Computed values for crystals of space group Fmm2 that contain germanium: lattice parameter b, lattice parameter c and formation energy

For 6 crystals of space group Fmm2 that contain germanium, the lattice parameter b, lattice parameter c and formation energy were calculated with PBE using the unnamed plane-wave code, and the results are collected in the following table.

| crystal | b (Å) | c (Å) | formation energy (eV/atom) |
|---|---|---|---|
| Si4GeSn3 | 8.4251 | 11.9546 | 0.133 |
| Si4Ge3Sn | 8.0920 | 11.4289 | 0.061 |
| NiIr3Si2Ge2 | 7.3767 | 10.3146 | −0.309 |
| V4Co2Ni2SiGe3 | 7.8071 | 11.0624 | −0.335 |
| Co2Ni2Si7Ge | 7.6669 | 10.9010 | −0.395 |
| V4Co2Ni2Si3Ge | 7.7379 | 10.9562 | −0.404 |

The largest lattice parameter b in the table belongs to Si4GeSn3 (8.4251 Å), while NiIr3Si2Ge2 has the smallest (7.3767 Å). Sorting the crystals by lattice parameter c gives exactly the same order as sorting them by lattice parameter b, without exception.